We look at 14 crystals that contain tungsten in this table. The Poisson's ratio and formation energy were calculated with PET-OMat-S, using UPET 0.3.1.

```
crystal     structure  Poisson's ratio  formation energy (eV/atom)
MnFeW2         P4/mmm            0.388                       0.136
NbWSi3Ge         P4mm            0.209                      -0.312
Ta2W2Si7Ge       Imm2            0.197                      -0.305
WMoC              R3m            0.328                      -0.056
MnW            P4/mmm            0.412                       0.095
Hf2RuWN4         Pmmm            0.312                      -0.729
Ti3W5             R32            0.363                       0.043
TiIrWMo         F-43m            0.319                      -0.328
V7WN8           P-3m1            0.206                      -1.006
TaW              Cmmm            0.363                      -0.060
NbW6             Fmmm            0.308                      -0.021
Ti4CrWN6         C2/m            0.306                      -1.249
NiPd2WSi2        P3m1            0.439                      -0.222
NbV2WSi8         Pmmm            0.205                      -0.392
```

The formation energy spans a range from -1.249 eV/atom for Ti4CrWN6 to 0.136 eV/atom for MnFeW2. Crystals with a higher Poisson's ratio tend to have a higher formation energy as well.

Compare Hf2RuWN4 with Ta2W2Si7Ge. The Poisson's ratio is 0.312 for Hf2RuWN4 and 0.197 for Ta2W2Si7Ge. By the tendency, you would expect the opposite of what we find: the formation energy of Hf2RuWN4 is lower, -0.729 eV/atom against -0.305 eV/atom. The mean formation energy is -0.995 eV/atom for the 3 crystals that contain nitrogen. It is -0.129 eV/atom for all the others. NbWSi3Ge (0.209) and V7WN8 (0.206) are nearly level in the Poisson's ratio. In the formation energy they are clearly apart, at -0.312 eV/atom and -1.006 eV/atom.